### Volume per atom and density of crystals that contain tantalum: calculated values

In the table that follows, 9 crystals that contain tantalum are listed together with their volume per atom and density. These values were not measured but calculated, with SevenNet-l3i5 in SevenNet. The mean atomic mass listed in the table followed from the formula alone, not from the calculations.

```
crystal           volume per atom (Å³)  density (g/cm³)  mean atomic mass (u)
TaNb2N3 (Immm)                  10.997            10.29                    68
TaMo2C3 (P-6m2)                 10.767            10.51                    68
Zr2TaVC2N2 (Pm)                 11.707             8.27                    58
TaW3 (Fm-3m)                    16.611            18.31                   183
Ta2Mn2O7 (Fd-3m)                12.664             6.96                    53
TaVCN (R3m)                     10.143            10.56                    64
TaNbCr4 (F-43m)                 13.982             9.54                    80
TaMo3As4 (Pmm2)                 16.711             9.55                    96
Ta3Si2Ge4 (C2)                  15.888            10.33                    99
```

The values of the volume per atom spanned the range between TaVCN, with 10.143 Å³, and TaMo3As4, with 16.711 Å³. Where the volume per atom was larger, the mean atomic mass was mostly higher too. This did not hold for Ta2Mn2O7 and TaMo2C3. The volume per atom of Ta2Mn2O7 was larger (12.664 Å³ against 10.767 Å³), while its mean atomic mass was lower (53 u against 68 u). Crystals that contain carbon, of which there were 3, had a mean volume per atom of 10.872 Å³, compared with 14.476 Å³ for all others.